Table of density, band gap, volume per atom and effective electron mass for crystals of four elements

For 9 crystals of four elements, the table gives the density, band gap, volume per atom and effective electron mass as we calculate them with HISS, using the unnamed code.

| crystal | structure | density (g/cm³) | band gap (eV) | volume per atom (Å³) | electron mass (mₑ) |
|---|---|---|---|---|---|
| Al2Ga4P3N3 | P3m1 | 4.33 | 0.6 | 14.953 | 0.207 |
| KLiNb2O6 | R3 | 4.38 | 4.8 | 12.432 | 0.889 |
| Al2Ga4Sb3P3 | P3m1 | 4.52 | 0.5 | 24.208 | 0.202 |
| Cu2HgSiS4 | I-42m | 5.21 | 2.2 | 19.292 | 0.238 |
| SrCaGe2O6 | P4/mmm | 5.85 | 3.8 | 10.479 | 0.252 |
| SrCaGe2O6 | Pmma | 5.85 | 3.7 | 10.479 | 0.253 |
| TiZn2GeO6 | R3 | 5.98 | 5.2 | 9.649 | 1.512 |
| Zn2AlAuTe4 | I-42m | 6.18 | 2.1 | 29.054 | 0.120 |
| Cu2HgSiSe4 | I-42m | 6.20 | 1.5 | 22.488 | 0.140 |

TiZn2GeO6 has the largest effective electron mass in the table, 1.512 mₑ, and Zn2AlAuTe4 has the smallest effective electron mass, 0.120 mₑ. The effective electron mass tends to fall as the volume per atom rises: where the volume per atom is larger, the effective electron mass is mostly smaller. KLiNb2O6 and SrCaGe2O6 (P4/mmm) go against this tendency: KLiNb2O6 has the larger volume per atom (12.432 Å³ against 10.479 Å³), yet its effective electron mass is larger, 0.889 mₑ against 0.252 mₑ.